Calculated maximum zone-centre phonon frequency without LO shift, density of states near the Fermi level and minimum optical phonon frequency for crystals of space group I4/mmm that contain nitrogen

This brief covers 8 crystals of space group I4/mmm that contain nitrogen. For each, it gives maximum zone-centre phonon frequency without LO shift, density of states near the Fermi level and minimum optical phonon frequency. The values come from r2SCAN calculations run in VASP.

```
crystal  max. phonon at Γ, no LO shift (cm⁻¹)  DOS within 0.2 eV of the Fermi level (states/eV per atom)  min. optical phonon at Γ (cm⁻¹)
Th2BiN2                                550.69                                                      0.161                               51
Th2SbN2                                557.09                                                      0.184                               62
CaN2                                  1586.67                                                      0.436                              282
MgN2                                  1533.23                                                      0.486                              183
SrN2                                  1582.93                                                      0.500                              248
BaN2                                  1606.21                                                      0.566                              221
CsN2                                  2016.04                                                      0.652                              156
RbN2                                  2003.03                                                      0.660                              173
```

The highest density of states near the Fermi level belongs to RbN2, at 0.660 states/eV per atom. The lowest belongs to Th2BiN2, at 0.161 states/eV per atom. The density of states near the Fermi level and the maximum zone-centre phonon frequency without LO shift tend to rise together. Crystals with a higher density of states near the Fermi level mostly have a higher maximum zone-centre phonon frequency without LO shift. MgN2 and CaN2 form an exception. MgN2 has a higher density of states near the Fermi level (0.486 states/eV per atom against 0.436 states/eV per atom). Its maximum zone-centre phonon frequency without LO shift is lower all the same (1533.23 cm⁻¹ against 1586.67 cm⁻¹). Take MgN2 0.486 states/eV per atom, CaN2 0.436 states/eV per atom, SrN2 0.500 states/eV per atom, BaN2 0.566 states/eV per atom. Only one element differs, each a row further down the same group. The density of states near the Fermi level shows no steady trend.